Crystals that contain oxygen: net spin moments per atom

Calculated net spin moments per atom are given for 19 crystals that contain oxygen, using PBEsol as implemented in Quantum ESPRESSO 7.5. The structures used here come from relaxations with PBE. Mean atomic mass is derived from composition, not from the calculations.

| crystal | mean atomic mass (u) | net moment per atom (μB) |
|---|---|---|
| La2CrO4 (I4/mmm) | 56 | 0.39 |
| Sr2HfRuO6 (P4/mbm) | 55 | 0.19 |
| Sr2HfRuO6 (P4/mcc) | 55 | 0.20 |
| Ba2TiRuO6 (P4/mmm) | 52 | 0.03 |
| Ba2NbFeO6 (Pmm2) | 52 | 0.43 |
| TaCrO4 (Cmmm) | 49 | 0.50 |
| HfVO4 (P-4m2) | 49 | 0.17 |
| LaYCr2O6 (R3) | 43 | 0.00 |
| Sr2TiRuO6 (P4/mbm) | 42 | 0.14 |
| BaCaMn2O6 (P-6m2) | 38 | 0.60 |
| HfTi2VO8 (Pmmm) | 38 | 0.08 |
| MnGeO3 (R3c) | 35 | 0.00 |
| Li4IrRuO6 (C2) | 35 | 0.25 |
| MgRuO3 (C2/c) | 35 | 0.39 |
| CrFeO3 (R32) | 31 | 1.34 |
| MnAl2O4 (spinel) | 25 | 0.00 |
| LiMoP2O8 (P3) | 24 | 0.08 |
| LiVO2 (I4_1/amd) | 22 | 0.00 |
| MnH4Cl2O2 (C2/m) | 18 | 0.56 |

Crystals that contain chromium (4 in total) have a mean net spin moment per atom of 0.56 μB, against 0.21 μB for the others. Across these crystals, mean atomic mass does not follow net spin moment per atom in any evident way.